This table covers 12 point defects in crystals that contain silicon. For each crystal it gives the change in volume per atom and distance to the site's neighbours. The values come from calculations with PBE in VASP.

```
crystal     crystal structure                      defect  change in volume (%)  mean distance to neighbours (Å)
SiGe                      R3m                       25% C                -13.35                            2.183
PdSi                     Pnma                    12.5% Ga                  0.71                            2.650
TiSi                     Pnma  Hf-doped, cell of 32 atoms                  1.07                            2.686
Si2Ge3SnN8                 Pm                     6.25% C                  1.14                            1.949
NiPtIr2Si4                 Pm                    12.5% Ga                  1.26                            2.633
Si2GeC3                  P3m1  Ga-doped, cell of 24 atoms                  1.27                            2.051
SiGeSn                   P3m1  In-doped, cell of 24 atoms                  1.61                            2.726
Si3Sb4                  I-43d                    8.33% Ga                  2.02                            2.751
Si5GeN8                    Pm                     12.5% O                  2.10                            1.944
Ta3Si                   Pm-3n                    12.5% Bi                  2.13                            2.996
Ti3IrSi4                   Pm                      25% Ga                  2.24                            2.625
Si5SnC6                    Cm   P-doped, cell of 24 atoms                  5.05                            2.249
```

Sort the crystals by change in volume per atom. The distance to the site's neighbours then follows no clear trend. Compare NiPtIr2Si4 with 12.5% Ga with Ga-doped Si2GeC3. The change in volume per atom is almost equal, 1.26 % against 1.27 %. The distance to the site's neighbours is not, 2.633 Å against 2.051 Å.